## Germanium-doped crystals: distance to the site's neighbours, substitution energy and change in volume per atom

For 7 germanium-doped crystals I calculated the distance to the site's neighbours, substitution energy and change in volume per atom with PBE, using VASP, and collected the results in the table below.

| crystal | crystal structure | defect | mean distance to neighbours (Å) | substitution energy (eV) | change in volume (%) |
|---|---|---|---|---|---|
| GaFe3O6 | R3 | Ge-doped, cell of 40 atoms | 1.95 | 0.540 | 0.0 |
| GaInP2 | R-3m | Ge-doped, cell of 28 atoms | 2.69 | -0.107 | 4.5 |
| Sc4Ir7Si6 | Im-3m | Ge-doped, cell of 34 atoms | 2.58 | 0.522 | 0.4 |
| TiO2 | Fd-3m | Ge-doped, cell of 24 atoms | 1.75 | 4.317 | -1.6 |
| PdSi | P2_13 | Ge-doped, cell of 32 atoms | 2.86 | 0.031 | 0.8 |
| Co3RhSi4 | R3 | Ge-doped, cell of 32 atoms | 2.64 | 0.845 | 0.8 |
| TaAs | I4_1md | Ge-doped, cell of 36 atoms | 2.64 | 0.785 | 0.0 |

As a rough rule, crystals with a larger distance to the site's neighbours here also tend to have a larger change in volume per atom, though not in every case. Compare Ge-doped TaAs with Ge-doped Sc4Ir7Si6. Although Ge-doped TaAs has the larger distance to the site's neighbours, 2.64 Å against 2.58 Å, its change in volume per atom of 0.0 % is smaller than that of Ge-doped Sc4Ir7Si6, 0.4 %. The largest change in volume per atom in the table belongs to Ge-doped GaInP2 (4.5 %). The smallest belongs to Ge-doped TiO2 (-1.6 %). Note on conventions: neutral defects only, and energies relative to the pure elements as the source or sink of atoms.